## Table: maximum atomic spin moments of crystals of space group Pmmm

We calculated maximum atomic spin moments for 11 crystals of space group Pmmm. The method was PW91 and the program was FLEUR MaX-R8.1. The results are collected in the table below. Before these calculations, each structure had been relaxed with PBEsol. One column needs no calculation at all. The mean atomic mass comes straight from the chemical formula.

```
crystal	max. spin moment of an atom (μB)	mean atomic mass (u)
ScZrVMn	1.871	60.5
Fe2NiPt	2.712	91.4
Fe2CoNi4Pd	2.853	64.0
Fe2Co2Ni2PdPt	2.884	81.1
FeCoNiPd	2.886	70.0
Fe2PdPt	2.910	103.3
Fe2CoNi2Pt3	3.009	109.2
Mn2FeNi12Pd	3.095	61.0
MnFe2CoNi4	3.144	57.5
Mn2FeNi12Pt	3.160	66.6
MnFe2Ni2Pt3	3.309	108.7
```

Put the mean atomic mass column next to the maximum atomic spin moment column and no pattern appears. In this set there is no clear link between them. The maximum atomic spin moment is largest for MnFe2Ni2Pt3 (3.309 μB) and smallest for ScZrVMn (1.871 μB). ScZrVMn and Mn2FeNi12Pd have nearly the same mean atomic mass, 60.5 u and 61.0 u. Their values of maximum atomic spin moment, however, differ clearly: 1.871 μB against 3.095 μB.